## Table of density, maximum zone-centre phonon frequency without LO shift and formation energy for crystals of space group P3m1

The table covers 13 crystals of space group P3m1. Their density, maximum zone-centre phonon frequency without LO shift and formation energy were obtained from calculations with SevenNet-0 in SevenNet 0.13.0. The mean atomic mass is not a result of the calculations. It follows from the formula.

| crystal | density (g/cm³) | max. phonon at Γ, no LO shift (cm⁻¹) | mean atomic mass (u) | formation energy (eV/atom) |
|---|---|---|---|---|
| ZrHfGeO6 | 7.6 | 591.36 | 49 | -2.608 |
| TlAuSnF6 | 7.1 | 525.55 | 70 | -1.788 |
| NaGaInCuO4 | 5.1 | 692.55 | 42 | -1.339 |
| Al4GaBN6 | 3.8 | 1113.90 | 23 | -1.085 |
| HfNb2V3N6 | 8.4 | 687.77 | 50 | -1.069 |
| Zn2Be2SeS3 | 3.7 | 589.11 | 40 | -0.841 |
| TiNbC | 6.2 | 558.14 | 51 | -0.661 |
| Ti2Cr2SiC3 | 5.2 | 685.06 | 33 | -0.475 |
| Pb2TeSe | 6.3 | 100.30 | 155 | -0.430 |
| AlNiCu | 6.6 | 405.73 | 50 | -0.209 |
| Ni4Cu5Sn3 | 9.2 | 195.41 | 76 | -0.061 |
| Mn3Cu3Sb2As | 6.8 | 209.68 | 75 | 0.086 |
| CoNiPd | 9.8 | 270.59 | 75 | 0.102 |

Where the mean atomic mass is higher, the maximum zone-centre phonon frequency without LO shift is usually lower. HfNb2V3N6 and Zn2Be2SeS3 do not follow this: HfNb2V3N6 has the higher mean atomic mass (50 u against 40 u), but its maximum zone-centre phonon frequency without LO shift is higher (687.77 cm⁻¹ against 589.11 cm⁻¹). The maximum zone-centre phonon frequency without LO shift ranges from 100.30 cm⁻¹ for Pb2TeSe to 1113.90 cm⁻¹ for Al4GaBN6. The mean maximum zone-centre phonon frequency without LO shift is 290.58 cm⁻¹ for the 3 crystals that contain nickel and 575.34 cm⁻¹ for all others.